Listed here are 14 elemental crystals with their density and volume per atom, each obtained from an LDA calculation in the unnamed code. Calculations with LDA tend to give slightly smaller volumes than measured, and hence slightly higher densities.

| crystal | density (g/cm³) | volume per atom (Å³) |
|---|---|---|
| Au (diamond) | 10.13 | 32.27 |
| Sn (Fmmm) | 6.71 | 29.37 |
| Ag (fcc) | 11.18 | 16.02 |
| Lu (fcc) | 11.37 | 25.56 |
| Rh (bcc) | 12.57 | 13.59 |
| Nb (diamond) | 6.47 | 23.85 |
| Na (Pm-3m) | 1.07 | 35.72 |
| Cu (fcc) | 9.69 | 10.88 |
| As (bcc) | 6.97 | 17.84 |
| B (Cmcm) | 2.18 | 8.23 |
| Hf (bcc) | 14.51 | 20.43 |
| Ge (Pm-3m) | 6.50 | 18.54 |
| C (C2/m) | 2.29 | 8.72 |
| Lu (bcc) | 11.07 | 26.24 |

At 14.51 g/cm³, the density of Hf is the highest in the set, while Na comes lowest with 1.07 g/cm³. As far as this table goes, knowing the volume per atom says little about the density. Dividing the mean atomic mass by the volume per atom yields the density. If mass is given in u and volume in Å³, the factor 1.6605 turns it into g/cm³.